Results for point defects in crystals that contain indium: maximum gap near the Fermi level and change in volume per atom

Each of the 10 point defects in crystals that contain indium in the table has its maximum gap near the Fermi level and change in volume per atom listed, as calculated with PBEsol in VASP 6.6.1.

```
crystal     crystal structure                                                                defect  max. gap near the Fermi level (eV)  change in volume (%)
Sc4InN5                  R-3m                                             S-doped, cell of 30 atoms                                 0.4                   3.4
AlGa2In3P6               P3m1                                            Pb-doped, cell of 36 atoms                                 0.3                   2.3
Y3Sc3InN7                 R3m                                            Pb-doped, cell of 42 atoms                                 0.5                   1.6
InAlSb2                 I-42d                                            Te-doped, cell of 32 atoms                                 0.4                   1.4
InP                     I-4m2     Sn-doped, +2% biaxial strain in the (001) plane, cell of 32 atoms                                 0.3                   0.7
In2S3                      Cc                                                              12.5% Mg                                 0.7                   0.4
Sc4In3N7                 C2/m                                             O-doped, cell of 28 atoms                                 1.4                   0.0
YScInN3                  I4mm                                                                3.7% O                                 0.6                  -0.1
Al3InAs4                   Cm                                                              8.33% Zn                                 1.1                  -0.3
AlInAsP                   R3m  Zn-doped, −1.5% biaxial strain in the (0001) plane, cell of 28 atoms                                 0.8                  -0.5
```

In most pairs, the crystal with the larger change in volume per atom has the smaller maximum gap near the Fermi level. S-doped Sc4InN5 and Sn-doped InP go against this. The change in volume per atom is 3.4 % for S-doped Sc4InN5 and 0.7 % for Sn-doped InP, while the maximum gap near the Fermi level is 0.4 eV for S-doped Sc4InN5 and 0.3 eV for Sn-doped InP, so S-doped Sc4InN5 has the larger maximum gap near the Fermi level despite its larger change in volume per atom.